Computed band gap, density and lattice parameter a for crystals of space group F-43m

For 8 crystals of space group F-43m, we calculated the band gap, density and lattice parameter a with vdW-DF-cx, using SIESTA 5.4.2, and the results are collected in the table below.

```
crystal     band gap (eV)  density (g/cm³)  a (Å)
KLaMgMoO6            1.89            5.335   7.89
Li2GaRh              0.00            5.767   5.99
TiAl2Ru              0.49            5.850   6.13
ZrAl2Ru              0.32            6.427   6.34
KSrHfBiO6            0.98            7.021   8.33
LaMgTlMoO6           1.08            7.383   7.95
ZrZnNi4              0.00            8.664   6.69
TaRhWMo              0.00           14.903   6.31
```

The values of the lattice parameter a span from 5.99 Å, found for Li2GaRh, to 8.33 Å, found for KSrHfBiO6. Crystals with a larger lattice parameter a tend to have a larger band gap as well.

The trend does not hold for ZrZnNi4 and TiAl2Ru. Although the lattice parameter a of ZrZnNi4, 6.69 Å, is larger than that of TiAl2Ru, 6.13 Å, its band gap is smaller, at 0.00 eV against 0.49 eV. The 3 crystals that contain oxygen have a mean lattice parameter a of 8.06 Å, while the others average 6.29 Å.

These results do not indicate whether each crystal can be made in practice, and some of the structures exist only on paper.